Crystals of space group R-3m, calculated band gap and mean nearest-neighbour distance

For 8 crystals of space group R-3m, CP2K calculations at the PBE level give the band gap and mean nearest-neighbour distance shown below.

```
crystal     band gap (eV)  mean nearest-neighbour distance (Å)
ZrV3C4              0.000                               2.1339
PtPbBr6             1.069                               2.5947
In2Ni3Cu3           0.000                               2.6113
CaPbF4              4.600                               2.4373
CuAg3O2             0.146                               1.9769
Al4Ni2PtRu          0.000                               2.5401
VPbN2               0.000                               2.2454
NaCrO2              1.703                               2.1222
```

Sorting by band gap leaves the mean nearest-neighbour distance without a clear pattern.